### Band gaps, crystals that contain potassium

Table lists 14 crystals that contain potassium with band gaps, calculated with HSEsol in the unnamed code. Input structures: relaxed with PBEsol. The mean atomic mass column comes from the formula, not from the calculations.

```
crystal           structure  mean atomic mass (u)  band gap (eV)
KF                rock salt                    29            8.2
K2BrClO6                R3m                    29            5.8
KScZr2O6               Amm2                    36            5.1
KLaHf2O6               Amm2                    63            5.1
KCdF3      cubic perovskite                    42            5.0
KMnF3      cubic perovskite                    30            4.9
KLaSn2O6             P4/mmm                    51            3.1
KAgO                 I4/mmm                    54            2.9
KCuO                 I4/mmm                    40            2.9
K5Ba2Sb3             I4/mmm                    84            1.1
KCd4P3                 R-3m                    73            0.5
K2ZnCdAs2             P-6m2                    68            0.3
K2ZnPbAs2             P-6m2                    83            0.0
K2ZnHgAs2             P-6m2                    82            0.0
```

Crystals with a higher mean atomic mass mostly have a smaller band gap. Exception: KLaHf2O6 has the higher mean atomic mass (63 u vs 40 u for KCuO), but its band gap is larger (5.1 eV vs 2.9 eV). K5Ba2Sb3 against K2ZnCdAs2 is a further case. The mean atomic mass of K5Ba2Sb3 is higher (84 u against 68 u), while its band gap, at 1.1 eV, is larger than the 0.3 eV found for K2ZnCdAs2. Crystals that contain arsenic: 3, mean band gap 0.1 eV. All others: mean 4.1 eV.